## Calculated layer spacing and energy above the bulk for sheets that contain oxygen

This table holds calculated values of layer spacing and energy above the bulk for 6 sheets that contain oxygen. The calculations used SevenNet-l3i5+D3(BJ) and were run in SevenNet 0.13.0.

| crystal | form | layer spacing (Å) | energy above the bulk (J/m²) |
|---|---|---|---|
| LaIO | 2 layers | 9.2294 | 0.298 |
| Tl2O | 4 layers | 6.3099 | 0.410 |
| HfO2 | 2 layers | 4.6006 | 0.379 |
| MgZnH4O4 | 3 layers | 4.5837 | 0.567 |
| PtO2 | 2 layers | 4.0995 | 0.699 |
| LiHO | 4 layers | 4.0058 | 0.454 |

Crystals with a larger layer spacing mostly have a lower energy above the bulk. Compare Tl2O and HfO2: the layer spacing is 6.3099 Å for Tl2O and 4.6006 Å for HfO2, while the energy above the bulk is 0.410 J/m² and 0.379 J/m². Against the tendency, the energy above the bulk of Tl2O is higher.